**Calculated band gap, ionisation energy and electron affinity of films that contain arsenic**

The band gap, ionisation energy and electron affinity shown below were not measured but calculated, with LDA in VASP, for 12 films that contain arsenic. Before these calculations, the crystal structures had already been relaxed with a different method, PBE.

| crystal | crystal structure | film | band gap (eV) | ionisation energy (eV) | electron affinity (eV) |
|---|---|---|---|---|---|
| B7As2P5(110) | – | 11 Å, As at the surface | 0.250 | 5.47 | 5.223 |
| AlBAs2(110) | C2/m | 3.5 Å | 0.223 | 5.06 | 4.841 |
| AlIn2As3(11-20) | P3m1 | 6.4 Å | 0.481 | 5.31 | 4.831 |
| Al2AsP(11-20) | R3m | 9.9 Å | 0.838 | 5.66 | 4.824 |
| InAs(10-10) | wurtzite | 15.1 Å | 0.250 | 5.07 | 4.820 |
| AlGaAsN(11-20) | P3m1 | 7.2 Å | 0.425 | 5.24 | 4.820 |
| BeSnAs2(11-20) | R3m | 8.0 Å | 0.333 | 5.12 | 4.790 |
| AlAs(110) | zinc blende | 8.1 Å | 1.108 | 5.56 | 4.456 |
| GaAlAs2(11-20) | R3m | 8.1 Å | 1.046 | 5.38 | 4.333 |
| Mg2Sn2As3(11-20) | R3m | 8.1 Å | 0.384 | 4.71 | 4.321 |
| GaAs(110) | zinc blende | 8.1 Å | 0.985 | 5.17 | 4.189 |
| AlGaSbAs(11-20) | P3m1 | 4.2 Å | 1.563 | 5.60 | 4.038 |

The electron affinity and the band gap generally move in opposite directions here: where the electron affinity is larger, the band gap is usually smaller. We should not expect the rule to hold for every pair. For AlIn2As3(11-20) and BeSnAs2(11-20), the electron affinity values are 4.831 eV and 4.790 eV, so AlIn2As3(11-20) has the larger one, but the band gap values are 0.481 eV and 0.333 eV, and the band gap of AlIn2As3(11-20) is larger. If we separate the crystals that contain gallium from the others, we find a mean electron affinity of 4.345 eV for these 4 and 4.763 eV for the remaining ones.